Entries: 7 point defects in crystals that contain caesium. Columns: maximum atomic spin moment and maximum gap near the Fermi level, as calculated with PBE0 in VASP. Before these runs, all structures were relaxed using PBEsol.

```
crystal      crystal structure                        defect  max. spin moment of an atom (μB)  max. gap near the Fermi level (eV)
CsRbSnI6                 F-43m    Sb-doped, cell of 36 atoms                             0.041                               1.423
Cs2AgBiF6                Fm-3m    Pb-doped, cell of 40 atoms                             0.109                               3.358
CsF                  rock salt  Cs vacancy, cell of 31 atoms                             0.117                               7.444
Cs2Mg2I3Br3              P-6m2  Mg vacancy, cell of 29 atoms                             0.314                               4.081
CsHgSb                P6_3/mmc    Ge-doped, cell of 24 atoms                             0.472                               1.116
Cs2TiCl6                 Fm-3m     O-doped, cell of 36 atoms                             0.390                               3.040
Cs2PtI6                  Fm-3m  Cs vacancy, cell of 35 atoms                             0.035                               0.997
```

No clear link between the maximum gap near the Fermi level and the maximum atomic spin moment is visible here. The maximum atomic spin moment is largest for Ge-doped CsHgSb and smallest for the Cs vacancy in Cs2PtI6, at 0.472 μB and 0.035 μB.